**Summary of maximum zone-centre phonon frequency without LO shift, elastic constant C13 and elastic constant C33 for crystals of space group R-3m that contain tellurium**

The table below gives the calculated maximum zone-centre phonon frequency without LO shift, elastic constant C13 and elastic constant C33 of 8 crystals of space group R-3m that contain tellurium, obtained with rVV10 in the unnamed code.

```
crystal,"max. phonon at Γ, no LO shift (cm⁻¹)",C13 (GPa),C33 (GPa)
GeSb2Te4,157,24,45.6
Sc2PbTe4,223,19,49.3
GeBi2Te4,140,24,45.4
Sc2GeTe4,232,19,51.5
GeBiSbTe4,156,24,45.6
GeSnSb4Te8,156,25,45.8
PbSb2Te2S2,225,25,46.9
Sc2SnTe4,225,19,49.4
```

On the whole, the maximum zone-centre phonon frequency without LO shift is higher where the elastic constant C33 is higher. One exception is GeSnSb4Te8, whose elastic constant C33 of 45.8 GPa is higher than the 45.6 GPa of GeSb2Te4, whilst its maximum zone-centre phonon frequency without LO shift, 156 cm⁻¹, is lower than 157 cm⁻¹. The 3 crystals that contain scandium have a mean maximum zone-centre phonon frequency without LO shift of 227 cm⁻¹, against 167 cm⁻¹ for the rest. The highest maximum zone-centre phonon frequency without LO shift belongs to Sc2GeTe4 (232 cm⁻¹), the lowest maximum zone-centre phonon frequency without LO shift to GeBi2Te4 (140 cm⁻¹). The maximum zone-centre phonon frequency without LO shift decreases step by step along Sc2GeTe4 232 cm⁻¹, Sc2SnTe4 225 cm⁻¹, Sc2PbTe4 223 cm⁻¹, in which only one element changes down its group. Bear in mind that some of these crystals exist only on paper, and calculations of this kind do not tell us which can be made.